All entries in the table come from rev-vdW-DF2 calculations in VASP and give the density and mean nearest-neighbour distance of 12 crystals that contain tellurium.

| crystal | structure | density (g/cm³) | mean nearest-neighbour distance (Å) |
|---|---|---|---|
| ScBiSb2Te6 | R3m | 6.46 | 3.017 |
| GeBi2Te3S | R3m | 7.09 | 2.947 |
| Ge2Pb2TeSe3 | Pm | 6.70 | 2.795 |
| GeAs2Te5C | P3m1 | 6.44 | 2.754 |
| Hf2PtTe2Se4 | P3m1 | 8.27 | 2.696 |
| TiTaTe2Se2 | P-6m2 | 7.27 | 2.695 |
| NbReTe2Se2 | P-6m2 | 8.15 | 2.666 |
| Mo2TeSe3 | P3m1 | 7.12 | 2.575 |
| W4TeSe6S | Cm | 9.06 | 2.529 |
| W3MoTe2SeS5 | Pm | 7.75 | 2.474 |
| Cu2TeS | P4mm | 6.18 | 2.386 |
| Ni2P2Te3S3 | Cm | 4.93 | 2.246 |

Knowing the density of a crystal here says little about its mean nearest-neighbour distance.